# A table of lattice parameter a and product of resistivity and mean free path for crystals with the rock-salt structure

The table below lists the lattice parameter a and product of resistivity and mean free path of 7 crystals with the rock-salt structure, all calculated with PBE in VASP 6.6.1.

```
crystal  a (Å)  resistivity × mean free path (×10⁻¹⁶ Ω m²)
InTe     6.287                                      12.218
ScBi     6.033                                      44.317
InP      5.537                                      10.012
YS       5.528                                       9.954
ScAs     5.489                                      41.853
LuS      5.378                                       9.587
ZrN      4.596                                       6.753
```

At one end of the range sits ScBi, whose product of resistivity and mean free path is 44.317 ×10⁻¹⁶ Ω m², and at the other end sits ZrN, with 6.753 ×10⁻¹⁶ Ω m². As a rule, though not in every case, the crystals with a larger product of resistivity and mean free path are also those with a larger lattice parameter a. ScAs and InP run against this tendency. Although the product of resistivity and mean free path of ScAs is larger, 41.853 ×10⁻¹⁶ Ω m² as against 10.012 ×10⁻¹⁶ Ω m², its lattice parameter a (5.489 Å) is smaller than that of InP (5.537 Å).